# Calculated values of longitudinal speed of sound and bulk modulus for crystals that contain antimony

This table collects our PET-OMAD-S results for the longitudinal speed of sound and bulk modulus of 8 crystals that contain antimony. We run all calculations in UPET.

\begin{tabular}{lrr}
\hline
crystal & longitudinal speed of sound (km/s) & bulk modulus (GPa) \\
\hline
ZnSnSbP (Cc) & 4.2 & 55.9 \\
AlGaSbN (Pmm2) & 4.8 & 76.1 \\
InB3Sb4 (Pmm2) & 4.8 & 80.0 \\
Li9BiSb2 (Immm) & 3.8 & 31.1 \\
Ga3In2Sb2As3 (Imm2) & 3.9 & 52.2 \\
GaB2Sb3 (P3m1) & 4.6 & 77.5 \\
AlIn2BSb2As2 (Amm2) & 4.2 & 58.6 \\
RhSb2Se8 (P-1) & 3.4 & 46.3 \\
\hline
\end{tabular}

For the remaining crystals the mean longitudinal speed of sound is 4.0 km/s, while for the 3 that contain boron it is 4.5 km/s. We see longitudinal speed of sound and bulk modulus move together in most rows: a crystal with a higher longitudinal speed of sound usually has a higher bulk modulus. AlGaSbN and GaB2Sb3 go against this tendency: AlGaSbN has the higher longitudinal speed of sound (4.8 km/s against 4.6 km/s), yet its bulk modulus is lower, 76.1 GPa against 77.5 GPa.